Mean nearest-neighbour distance, band gap, lattice parameter b and density across crystals of space group Fmm2 that contain boron

This table brings together 6 crystals of space group Fmm2 that contain boron and reports their mean nearest-neighbour distance, band gap, lattice parameter b and density, which we compute with rVV10 in VASP 6.6.1.

```json
[
  {"crystal": "AlB2N3", "mean nearest-neighbour distance (Å)": 1.5226, "band gap (eV)": 2.96, "b (Å)": 8.18, "density (g/cm³)": 2.409},
  {"crystal": "BP", "mean nearest-neighbour distance (Å)": 1.8562, "band gap (eV)": 0.15, "b (Å)": 7.54, "density (g/cm³)": 2.055},
  {"crystal": "MnCoNi2B2", "mean nearest-neighbour distance (Å)": 2.1360, "band gap (eV)": 0.00, "b (Å)": 7.28, "density (g/cm³)": 7.800},
  {"crystal": "CoNi2PtB2", "mean nearest-neighbour distance (Å)": 2.1759, "band gap (eV)": 0.00, "b (Å)": 7.27, "density (g/cm³)": 10.998},
  {"crystal": "FeCoNi2B2", "mean nearest-neighbour distance (Å)": 2.1368, "band gap (eV)": 0.00, "b (Å)": 7.17, "density (g/cm³)": 7.875},
  {"crystal": "BN", "mean nearest-neighbour distance (Å)": 1.4525, "band gap (eV)": 3.40, "b (Å)": 6.60, "density (g/cm³)": 2.264}
]
```

As a rule, the crystals with the larger mean nearest-neighbour distance show the smaller band gap. Averaged over the 3 crystals that contain nickel, the band gap comes to 0.00 eV, compared with 2.17 eV for the rest.